Using VASP 6.6.1 with PBE, we calculated the maximum atomic spin moment and maximum gap near the Fermi level of 15 zinc vacancies. Here are the numbers.

| crystal | crystal structure | defect | max. spin moment of an atom (μB) | max. gap near the Fermi level (eV) |
|---|---|---|---|---|
| K4ZnP2 | R-3m | Zn vacancy, cell of 27 atoms | 0.320 | 0.5 |
| MgZnSn2O6 | R3 | Zn vacancy, cell of 39 atoms | 0.251 | 2.0 |
| ZnTe | I-4m2 | Zn vacancy, −1% biaxial strain in the (001) plane, cell of 31 atoms | 0.001 | 1.2 |
| Zn2SiGeN4 | Pc | Zn vacancy (site 1 of 2), cell of 31 atoms | 0.282 | 2.2 |
| MgZn3O4 | Pm-3m | Zn vacancy, cell of 31 atoms | 0.123 | 1.2 |
| V2ZnO6 | C2 | Zn vacancy, cell of 35 atoms | 0.152 | 2.5 |
| ZnGa2O4 | spinel | Zn vacancy, cell of 27 atoms | 0.386 | 2.1 |
| MgZn2O3 | Cm | Zn vacancy (site 2 of 4), cell of 35 atoms | 0.248 | 1.7 |
| Mg2ZnO3 | P-3m1 | Zn vacancy, cell of 23 atoms | 0.200 | 3.2 |
| CaZnF4 | I4_1/a | Zn vacancy, cell of 23 atoms | 0.172 | 5.7 |
| ZnO | P4_2/mnm | Zn vacancy, cell of 31 atoms | 0.244 | 1.0 |
| HfZn2SnO6 | R3 | Zn vacancy (site 2 of 2), cell of 39 atoms | 0.189 | 2.6 |
| Mg3Zn2CdO6 | Pm | Zn vacancy (site 2 of 2), cell of 23 atoms | 0.386 | 1.4 |
| MgZn3Cd2O6 | C2 | Zn vacancy (site 1 of 2), cell of 35 atoms | 0.231 | 0.8 |
| ZnCr2O4 | I4_1/amd | Zn vacancy, cell of 27 atoms | 2.631 | 1.4 |

In this table there is no clear relation between the maximum gap near the Fermi level and the maximum atomic spin moment. Of all the crystals listed, the Zn vacancy in ZnCr2O4 has the largest maximum atomic spin moment at 2.631 μB, while the Zn vacancy in ZnTe has the smallest at 0.001 μB.